Crystals of three elements: formation energy, elastic constant C12 and elastic constant C33

For 13 crystals of three elements, the table reports the formation energy, elastic constant C12 and elastic constant C33. These are calculated values: VASP was used with PBEsol throughout.

| crystal | structure | formation energy (eV/atom) | C12 (GPa) | C33 (GPa) |
|---|---|---|---|---|
| TlSiP | R3m | 0.19 | 41.3 | 140.6 |
| TaSi2C3 | I-4m2 | 0.08 | 77.0 | 319.4 |
| In3P2N | I-4m2 | −0.03 | 44.1 | 103.9 |
| FeNiSe2 | P-3m1 | −0.21 | 123.5 | 236.8 |
| AlIn3N4 | P3m1 | −0.32 | 106.7 | 274.2 |
| Ga2InN3 | I-4m2 | −0.38 | 59.1 | 236.0 |
| Al4SbP3 | R3m | −0.40 | 48.8 | 148.5 |
| CaCu2Si2 | I4/mmm | −0.45 | 30.6 | 186.9 |
| TiNb2Si2 | P4/mbm | −0.83 | 102.4 | 323.6 |
| RbKS | P4/nmm | −1.02 | 5.0 | 36.6 |
| Mg3ZnSe4 | R-3m | −1.04 | 43.5 | 127.8 |
| MgSiO3 | R-3c | −2.63 | 91.1 | 149.4 |
| Mg3Al2O6 | R3m | −2.84 | 150.5 | 283.4 |

Of all crystals in the table, TlSiP has the highest formation energy (0.19 eV/atom) and Mg3Al2O6 the lowest (−2.84 eV/atom). Knowing the elastic constant C12 of a crystal in this set does not tell you much about its formation energy. Averaged over the 3 crystals that contain magnesium, the formation energy is −2.17 eV/atom. For the remaining crystals the mean is −0.34 eV/atom.